## The maximum atomic spin moments of crystals that contain manganese from calculation

We calculated the maximum atomic spin moments of 8 crystals that contain manganese with PW91 in SIESTA. The table collects the results. All crystal structures were relaxed beforehand with PBE. Mean atomic masses are taken from the formulas, not from the calculations.

```
crystal,structure,mean atomic mass (u),max. spin moment of an atom (μB)
MnAu,CsCl type,126,4.14
MnNiGeSn,F-43m,76,4.01
MnFe6Pt,Cmmm,73,2.62
MnFePd,I4mm,72,3.09
MnFeNi2,Pmmm,57,3.47
Mn6FeNi7,P4/mmm,57,3.69
BaSrZrMnO6,Pmmm,47,2.80
YMn2O4,C2/c,38,4.56
```

YMn2O4 has the largest maximum atomic spin moment in the table (4.56 μB), and MnFe6Pt has the smallest maximum atomic spin moment (2.62 μB). For these crystals, maximum atomic spin moment and mean atomic mass are not clearly related.